Calculated minimum direct gaps of crystals that contain tellurium

This brief covers 8 crystals that contain tellurium. Their minimum direct gaps, as listed in the table, were calculated with r2SCAN+D3(BJ) in GPAW. The crystal structures had been relaxed beforehand with PBE+D3(BJ). The mean atomic mass column follows from the formulas and is not an outcome of the calculations.

| crystal | mean atomic mass (u) | minimum direct gap (eV) |
|---|---|---|
| GaTe (C2/m) | 98.7 | 1.2 |
| GaTe (R3m) | 98.7 | 0.9 |
| GaTe (P6_3/mmc) | 98.7 | 1.0 |
| GaInTeSe (P-6m2) | 97.8 | 0.7 |
| BiSbTe3 (R3m) | 142.7 | 0.2 |
| InTe (P-6m2) | 121.2 | 0.6 |
| Sb2TeSe2 (R3m) | 105.8 | 0.3 |
| Bi3SbTe6 (Pm) | 151.4 | 0.4 |

- Mean atomic mass and minimum direct gap broadly run against each other in this set, with a higher mean atomic mass usually matched by a smaller minimum direct gap.
- The tendency does not hold for GaTe (C2/m) and GaInTeSe. Although GaTe (C2/m) has a higher mean atomic mass (98.7 u, against 97.8 u for GaInTeSe), its minimum direct gap of 1.2 eV is larger than the 0.7 eV of GaInTeSe.
- Of all entries, the minimum direct gap is largest for GaTe (C2/m), at 1.2 eV, and smallest for BiSbTe3, at 0.2 eV.